## Calculated density and volume per atom of crystals that contain tantalum

We calculated the density and volume per atom of 10 crystals that contain tantalum with SevenNet-0, using SevenNet, and collected the results in the table. The mean atomic mass column needs no calculation of the crystal. The formula fixes it.

```
crystal,density (g/cm³),mean atomic mass (u),volume per atom (Å³)
Ta2NbCrN4 (P3m1),9.73,70,12.0
TaNbMo2 (Heusler),11.39,116,17.0
Ta4N5 (I4/m),12.92,88,11.3
LiTaSe2 (P6_3/mmc),7.77,86,18.5
ZrTa2C3 (I4/mmm),11.46,82,11.8
LiTaO3 (P4mm),6.19,47,12.7
SrCaTaGaO6 (I-4),6.42,47,12.3
Ba2ZrTaO6 (Fm-3m),7.23,64,14.8
Sr2TaRuO6 (P4/mmm),6.98,55,13.2
ScTaPb2O6 (Fm-3m),8.84,74,13.8
```

Start with the extremes: the density is highest for Ta4N5, at 12.92 g/cm³, and lowest for LiTaO3, at 6.19 g/cm³. Crystals with a higher density mostly have a higher mean atomic mass as well. LiTaSe2 and Ta2NbCrN4 break the rule: Ta2NbCrN4 has a higher density (9.73 g/cm³ against 7.77 g/cm³) and still a lower mean atomic mass (70 u against 86 u). The extra room per atom decides the matter. With 18.5 Å³ per atom against 12.0 Å³, LiTaSe2 is less dense than Ta2NbCrN4 despite its heavier atoms. Mean density: 7.13 g/cm³ for the 5 crystals that contain oxygen, 10.65 g/cm³ for all others. Compare TaNbMo2 and ZrTa2C3: the density is almost equal (11.39 g/cm³ against 11.46 g/cm³), while the mean atomic mass is 116 u against 82 u.